## Single layers: calculated ionisation energy and band gap

The table lists the ionisation energy and band gap of 10 single layers, which we calculate with HSE06@PBE in GPAW 26.7.0. Before these calculations, PBE+D3(BJ) relaxes all crystal structures.

```
crystal       ionisation energy (eV)  band gap (eV)
BaSnF4                          6.38           5.16
SiGe5P6                         6.00           2.36
HgSbS3                          6.85           2.17
HfS2                            6.90           2.14
HfPtS4                          6.45           1.54
CaAsTe3                         5.89           1.41
Re3Te2Se2Br                     6.08           1.29
BiSb3Te5Se                      5.11           1.04
PtTe2                           4.91           0.97
Bi2SbAsTe5Se                    5.19           0.92
```

In most cases, a larger band gap goes with a higher ionisation energy. The tendency does not hold for BaSnF4 and HfS2. Although BaSnF4 has the larger band gap of the two, 5.16 eV against 2.14 eV, its ionisation energy of 6.38 eV is lower than the 6.90 eV of HfS2. The comparison of SiGe5P6 with HfPtS4 gives a further exception. Although SiGe5P6 has the larger band gap, with 2.36 eV against 1.54 eV, its ionisation energy (6.00 eV) is lower than the value for HfPtS4 (6.45 eV).